The table lists the formation energy, density and volume per atom of 11 crystals that contain carbon, all calculated with r2SCAN in the unnamed code.

```
crystal,structure,formation energy (eV/atom),density (g/cm³),volume per atom (Å³)
Al2CS,R3m,-0.624,2.64,15.4
Sc2C,I4_1/amd,-0.596,3.24,17.4
Ge2CO6,C222,-1.349,3.59,13.0
ZrSiSnC,P3m1,0.539,5.41,19.2
CdHgC2N4,R-3m,0.211,5.98,13.7
V2GeC,C2/m,-0.472,6.44,12.0
Nb2CN,P-6m2,-0.967,8.05,10.9
HfTi5W2C8,C2/m,-0.802,8.74,10.5
TaNbC2,P-6,-0.192,10.12,12.2
HfMo2C3,P-3m1,-0.331,10.26,11.0
Nb2WCN2,P-6m2,-0.744,10.47,10.8
```

ZrSiSnC has the largest volume per atom in the table, 19.2 Å³, and HfTi5W2C8 the smallest, 10.5 Å³. Crystals with a larger volume per atom tend to have a lower density. Compare ZrSiSnC with Al2CS: the volume per atom of ZrSiSnC, 19.2 Å³, exceeds that of Al2CS, 15.4 Å³, yet the density of ZrSiSnC, 5.41 g/cm³, is higher than the 2.64 g/cm³ of Al2CS. ZrSiSnC has more volume per atom than Al2CS and is still the denser crystal. Its atoms are heavier on average, at 62.5 u compared with 24.5 u, and this accounts for the difference. We also find the reverse behaviour for TaNbC2 and Nb2CN: the volume per atom of TaNbC2 (12.2 Å³) is larger than that of Nb2CN (10.9 Å³), but the density of TaNbC2 (10.12 g/cm³) is higher than that of Nb2CN (8.05 g/cm³). Heavier atoms make TaNbC2 denser than Nb2CN, despite its larger volume per atom. Its mean atomic mass reaches 74.5 u, while that of Nb2CN is 53.0 u. V2GeC and TaNbC2 have nearly the same volume per atom, 12.0 Å³ and 12.2 Å³, but their density differs clearly: 6.44 g/cm³ against 10.12 g/cm³.